For this comparison I took 15 crystals of space group P-3m1 and calculated their density, elastic constant C13 and Poisson's ratio with PET-OMAD-S, using UPET.

```
crystal    density (g/cm³)  C13 (GPa)  Poisson's ratio
Li13Ge5               2.86       1.09            0.198
Y3Mg2Zn               4.25      18.13            0.280
CaMg2SbAs             3.75      23.62            0.221
CaCd2P2               5.01      34.06            0.262
GaIn2Te3              6.87      36.61            0.324
Sc3C2I                4.82      43.17            0.197
CaAl2C2               3.06      48.41            0.169
SrAl2C2               3.94      50.89            0.172
BaAl2C2               4.73      51.69            0.204
In2PdSi2              6.48      62.84            0.398
YScInN3               6.37      90.19            0.239
NbGaC2                6.09     111.84            0.338
NbAl2Ru3              8.94     143.74            0.282
HfMoCN               11.21     212.80            0.265
TiNb2N3               7.55     240.09            0.297
```

If I sort the table by Poisson's ratio, In2PdSi2 comes out on top at 0.398 and CaAl2C2 at the bottom at 0.169. The Poisson's ratio and the density largely move in step: the higher the one, the higher the other, as a rule. The rule does not hold for NbGaC2 compared with HfMoCN. Its Poisson's ratio is higher (0.338 versus 0.265), but its density is lower (6.09 g/cm³ versus 11.21 g/cm³). The 3 crystals that contain indium average 0.320 in Poisson's ratio. The remaining ones average 0.240.